**A computational survey of shear modulus, formation energy, longitudinal speed of sound and elastic constant C12 in crystals of two elements**

The following table summarizes calculated shear modulus, formation energy, longitudinal speed of sound and elastic constant C12 for 12 crystals of two elements. The calculations employed PET-MAD-S 1.6 as implemented in UPET.

```
crystal	structure	shear modulus (GPa)	formation energy (eV/atom)	longitudinal speed of sound (km/s)	C12 (GPa)
Ge3Sb4	P6_3/m	9.3	0.314	2.9	20.50
Ge3Pb	P6_3mc	25.1	0.184	3.7	36.53
TaAl5	P-3m1	28.1	-0.039	5.3	107.02
Nb2Mo3	I4/mmm	64.9	-0.047	5.0	93.76
Sc3Ru2	P6_3/m	29.2	-0.298	5.0	82.77
ZrCd3	Cu3Au type	21.4	-0.145	3.4	67.86
LuS	rock salt	53.8	-2.168	4.5	25.12
TaNb2	cubic Laves	39.7	0.134	4.4	130.90
Ge3N4	P6_3/m	81.2	-0.190	7.5	160.03
Si7Ge3	R3m	50.8	0.005	6.7	49.07
Ti2N	R-3m	66.5	-1.432	7.2	92.78
BaIn3	Cu3Au type	19.3	-0.364	3.0	21.15
```

The shear modulus ranges from 9.3 GPa for Ge3Sb4 to 81.2 GPa for Ge3N4. The longitudinal speed of sound generally follows the shear modulus, being higher in crystals whose shear modulus is higher.

A counterexample is given by LuS and TaAl5. With a shear modulus of 53.8 GPa, LuS exceeds TaAl5 (28.1 GPa) in this respect, but its longitudinal speed of sound, 4.5 km/s, is lower than the 5.3 km/s found for TaAl5. Likewise, Nb2Mo3 does not follow the trend when compared with Si7Ge3: its shear modulus is higher (64.9 GPa against 50.8 GPa), whereas its longitudinal speed of sound, at 5.0 km/s, is lower than the 6.7 km/s of Si7Ge3.